Calculated net spin moment per atom, band gap on the k-point mesh and volume per atom of crystals of three elements

Calculations with PBE+U in VASP 6.6.1 were carried out for 16 crystals of three elements. The resulting net spin moment per atom, band gap on the k-point mesh and volume per atom are summarized in the table. Zero stands for any gap under 0.1 eV. No calculation is required for the mean atomic mass, which is determined by the formula.

| crystal | net moment per atom (μB) | gap on the k-point mesh (eV) | volume per atom (Å³) | mean atomic mass (u) |
|---|---|---|---|---|
| Gd10CoSn3 (P6_3/mmc) | 5.282 | 0.0 | 29.6 | 141.97 |
| Li2Mn3O6 (P-1) | 0.000 | 1.3 | 10.3 | 24.97 |
| Mn8TlO13 (R-3) | 1.409 | 0.0 | 11.7 | 38.72 |
| Fe2Ge2O7 (C2/m) | 0.000 | 2.7 | 12.0 | 33.54 |
| Rb3CoF5 (P4/mbm) | 0.333 | 3.1 | 20.7 | 45.59 |
| EuIr2Pb2 (P4/nmm) | 1.417 | 0.0 | 24.4 | 190.16 |
| Ti2Mn3O8 (Cmce) | 0.231 | 0.4 | 12.0 | 29.89 |
| CoAuO3 (Cmcm) | 0.001 | 0.0 | 12.0 | 60.78 |
| Cr3InO6 (R3) | 0.900 | 2.6 | 11.0 | 36.68 |
| CrIr2O6 (P4_2/mnm) | 0.260 | 0.0 | 10.8 | 59.16 |
| NiAs3O9 (Cc) | 0.231 | 1.4 | 13.9 | 32.88 |
| GdFe6Sn6 (P6/mmm) | 0.452 | 0.0 | 17.7 | 92.66 |
| GdPdPb (P6_3/mmc) | 2.402 | 0.0 | 23.9 | 156.96 |
| Rb3CrO3 (P2_13) | 0.429 | 1.1 | 25.2 | 50.91 |
| NaVO3 (C2/c) | 0.000 | 3.3 | 15.0 | 24.39 |
| MnB4O7 (Pmn2_1) | 0.417 | 4.0 | 8.3 | 17.51 |

A mean band gap on the k-point mesh of 0.0 eV is obtained for the 3 crystals that contain gadolinium, and one of 1.5 eV for the rest. Across the table, a larger band gap on the k-point mesh mostly coincides with a lower mean atomic mass. Counter to the trend, Rb3CoF5 shows a mean atomic mass of 45.59 u, which is higher than the 29.89 u found for Ti2Mn3O8, even though Rb3CoF5 has the larger band gap on the k-point mesh (3.1 eV against 0.4 eV). Likewise, the band gap on the k-point mesh of Fe2Ge2O7 is larger than that of Li2Mn3O6 (2.7 eV compared with 1.3 eV), whereas its mean atomic mass is higher (33.54 u against 24.97 u).